We calculated the defect formation energy, maximum shift of a host atom and outward shift of the neighbours of 19 point defects in crystals that contain silicon with MACE-MPA-0, using MACE, and collected the results in the table below.

| crystal | crystal structure | defect | defect formation energy (eV) | max. shift of a host atom (Å) | mean outward shift of neighbours (Å) |
|---|---|---|---|---|---|
| Si3GeO8 | C2 | Si vacancy (site 2 of 2), cell of 23 atoms | 16.0 | 0.43 | 0.016 |
| SiO2 | Imma | O vacancy (site 2 of 3), cell of 35 atoms | 6.0 | 0.32 | −0.312 |
| Co3IrSi4 | R3 | Si-on-Ir antisite, cell of 32 atoms | 3.3 | 0.24 | −0.039 |
| Si5PbC6 | P3m1 | C vacancy (site 4 of 6), cell of 35 atoms | 3.0 | 0.11 | −0.012 |
| CoNiSi4 | Pmmn | Co vacancy, cell of 23 atoms | 2.8 | 0.13 | −0.085 |
| Si4Ge | R3m | Si vacancy (site 7 of 8), cell of 29 atoms | 2.7 | 0.38 | −0.234 |
| HfSiO4 | I-4m2 | Si-on-Hf antisite, +1% biaxial strain in the (001) plane, cell of 24 atoms | 2.7 | 0.27 | −0.271 |
| Si15Ge | Cm | Si vacancy (site 12 of 15), cell of 47 atoms | 2.2 | 0.43 | −0.298 |
| Si4GeSnN8 | Pm | Ge-on-Si antisite (site 1 of 4), cell of 28 atoms | 2.2 | 0.09 | 0.082 |
| SiPbTeC | – | Pb vacancy, sheet, cell of 35 atoms | 2.1 | 0.33 | 0.310 |
| SiGe5 | R3 | Si vacancy (site 1 of 2), cell of 23 atoms | 2.1 | 0.34 | −0.262 |
| NbWSi4 | Cmmm | Si vacancy (next to 3 Nb, 5 Si and 2 W), cell of 35 atoms | 2.0 | 0.09 | −0.015 |
| Si3Ge5 | P-42m | Si vacancy (site 1 of 2), −1% biaxial strain in the (001) plane, cell of 31 atoms | 1.9 | 0.30 | −0.292 |
| WSi2 | Immm | Si vacancy, −0.5% biaxial strain in the (100) plane, cell of 26 atoms | 1.9 | 0.10 | −0.015 |
| Si14SnC | P-42m | Si vacancy (site 5 of 5), cell of 31 atoms | 1.3 | 0.41 | −0.347 |
| CdSiN2 | R3m | Cd vacancy, cell of 27 atoms | 1.2 | 0.44 | −0.253 |
| NiSi3P4 | I-42m | Si vacancy (site 1 of 2), cell of 31 atoms | 0.6 | 0.18 | −0.178 |
| SiGeSn2 | P3m1 | Si-on-Sn antisite (next to 3 Ge and 1 Si), cell of 32 atoms | 0.2 | 0.18 | −0.173 |
| SiGe4C | P3m1 | Si-on-C antisite, cell of 24 atoms | −1.5 | 0.36 | 0.356 |

For this set of crystals, knowing the defect formation energy tells us little about the maximum shift of a host atom. Among the 3 crystals that contain oxygen, the mean defect formation energy comes to 8.2 eV. The other crystals reach a mean of 1.8 eV. The defect formation energy is highest for the Si vacancy in Si3GeO8 (16.0 eV) and lowest for the Si-on-C antisite in SiGe4C (−1.5 eV). Defect energies are given for neutral defects, with atoms exchanged with the pure elements.